**Minimum direct gaps of crystals that contain sulfur**

For 7 crystals that contain sulfur, we calculated the minimum direct gaps. The calculations used GAM and were carried out in VASP. These calculations start from structures relaxed with r2SCAN+D3(BJ). The calculations did not produce the mean atomic mass. It follows from the formula of each crystal.

| crystal | minimum direct gap (eV) | mean atomic mass (u) |
|---|---|---|
| Al2SeS (R3m) | 2.72 | 41.2 |
| Ga2SeS (R3m) | 1.61 | 62.6 |
| MoSeS (R3m) | 1.56 | 69.0 |
| H2C9S2I2N2 (P-1) | 1.51 | 26.8 |
| H2C9S2Br2N2 (P-1) | 1.40 | 21.3 |
| H2C9S2N2Cl2 (P-1) | 1.35 | 16.1 |
| In2SeS (R3m) | 0.89 | 85.2 |

There is no clear link between the minimum direct gap and the mean atomic mass in these crystals. At the top of the minimum direct gap scale sits Al2SeS, with 2.72 eV. At the bottom sits In2SeS, with 0.89 eV. In Al2SeS 2.72 eV, Ga2SeS 1.61 eV, In2SeS 0.89 eV, a single element moves down its group. The minimum direct gap drops steadily along the way.